## Computed band gaps of crystals that contain mercury

We computed band gaps with r2SCAN in Quantum ESPRESSO for 10 crystals that contain mercury, and the table gives the results. For the structures, we relied on a prior relaxation with PBE. The mean atomic mass in the table is not a calculated result: it follows directly from the chemical formula.

```
crystal            structure  band gap (eV)  mean atomic mass (u)
Li6HgCl8               Fm-3m           2.80                  35.1
Zn4HgS5                I-4m2           1.51                  62.2
RbHgF3      cubic perovskite           1.01                  68.6
Cd4HgS5                I-4m2           0.89                  81.1
Mg2Zn2HgO5               R3m           0.34                  46.0
HgPdO2                  Pmna           0.21                  84.8
MgHg2N2               I4/mcm           0.00                  90.7
Ag5Hg                   P3m1           0.00                 123.3
MgHgO2                  P3m1           0.00                  64.2
CsHgCl3     cubic perovskite           0.00                  88.0
```

The band gap and the mean atomic mass tend to move in opposite directions: where the band gap is larger, the mean atomic mass is mostly lower. The tendency does not hold for HgPdO2 and MgHgO2. The band gap is 0.21 eV for HgPdO2 and 0.00 eV for MgHgO2, while the mean atomic mass is 84.8 u and 64.2 u respectively, so the mean atomic mass of HgPdO2 is higher. Mg2Zn2HgO5 and RbHgF3 form one more exception. Although RbHgF3 has the larger band gap (1.01 eV, compared with 0.34 eV for Mg2Zn2HgO5), the mean atomic mass of RbHgF3 is higher, at 68.6 u against 46.0 u.